For each of 10 crystals that contain lanthanum, the bulk modulus, Young's modulus and formation energy given in the table were obtained from r2SCAN calculations carried out with the unnamed code.

```
crystal             bulk modulus (GPa)  Young's modulus (GPa)  formation energy (eV/atom)
La2ScAlO6 (R-3)                 182.52                    190                       -3.71
LaYTa2O8 (C2)                   150.25                    176                       -3.53
LaScAl2O6 (P-3m1)               180.31                    191                       -3.36
La2AsClF2 (P4mm)                 76.70                     91                       -3.15
LaNbSiGeO8 (I-4m2)              189.78                    193                       -2.73
LaWO4 (Cmmm)                    174.12                    141                       -2.69
LaTe (rock salt)                 58.12                     61                       -1.84
LaAs (NiAs type)                 65.49                     92                       -1.64
LaAg2 (P6/mmm)                   58.29                     45                       -0.29
ThLaAg4 (P6/mmm)                 69.22                     64                       -0.21
```

The data suggest an inverse tendency: where the Young's modulus is higher, the formation energy is usually lower. One departure from the trend concerns LaNbSiGeO8 and LaYTa2O8. With 193 GPa against 176 GPa, LaNbSiGeO8 has the higher Young's modulus, but its formation energy (-2.73 eV/atom) is higher than that of LaYTa2O8 (-3.53 eV/atom).